**Table of formation energy and density of states near the Fermi level: crystals of space group R3m**

Calculated with PBE in SIESTA: formation energy and density of states near the Fermi level of 10 crystals of space group R3m. Mean atomic masses come from the formulas, not from the calculations.

```
crystal     mean atomic mass (u)  formation energy (eV/atom)  DOS within 0.2 eV of the Fermi level (states/eV per atom)
Mn2CoPdSb2                 86.46                     -0.1175                                                       0.47
Hf3TaNbMn                 144.04                      0.1745                                                       0.85
Cu4AgPdSn2                 88.24                     -0.0041                                                       0.29
Zr2Hf2NbN5                 70.24                     -1.8149                                                       0.31
SnPbTe3                   141.74                     -0.2076                                                       0.48
B5PN4                      14.11                     -0.9114                                                       0.07
YSc2Al2Sb5                 84.16                     -0.4995                                                       0.40
Li4HgRh2Pb                 80.17                     -0.3491                                                       0.37
TaAlSiC                    62.01                     -0.2065                                                       0.27
YSc2Al2P5                  38.77                     -1.0250                                                       0.15
```

As a rule, where the density of states near the Fermi level is higher, the mean atomic mass is higher too. The tendency does not always hold. For YSc2Al2Sb5, the density of states near the Fermi level is higher than for Cu4AgPdSn2 (0.40 states/eV per atom against 0.29 states/eV per atom), and still its mean atomic mass is lower (84.16 u against 88.24 u).